Calculations with VASP 6.6.1 at the PBE level yielded the volume per atom and formation energy reported below for 7 crystals that contain aluminium. Unlike the other columns, the mean atomic mass was obtained from the formula rather than from the calculations.

```
crystal,structure,volume per atom (Å³),mean atomic mass (u),formation energy (eV/atom)
Al3Ga2BSb6,P3m1,28.2,80.15,0.04
AlIn,Imma,22.3,70.90,0.19
ErAl9Ni3,R32,16.1,45.09,-0.52
Al2AgPd,Heusler,15.4,67.06,-0.44
Al3Ga3Co2Pt2,Pm,15.1,79.81,-0.57
AlRuN,P4/nmm,13.5,47.35,0.30
AlIn3N4,Pmmm,12.0,53.43,0.06
```

The formation energy is highest for AlRuN (0.30 eV/atom) and lowest for Al3Ga3Co2Pt2 (-0.57 eV/atom). The data do not reveal a clear dependence of the formation energy on the mean atomic mass. The mean atomic mass of Al3Ga2BSb6 (80.15 u) is close to that of Al3Ga3Co2Pt2 (79.81 u), yet the two differ markedly in formation energy, with 0.04 eV/atom against -0.57 eV/atom.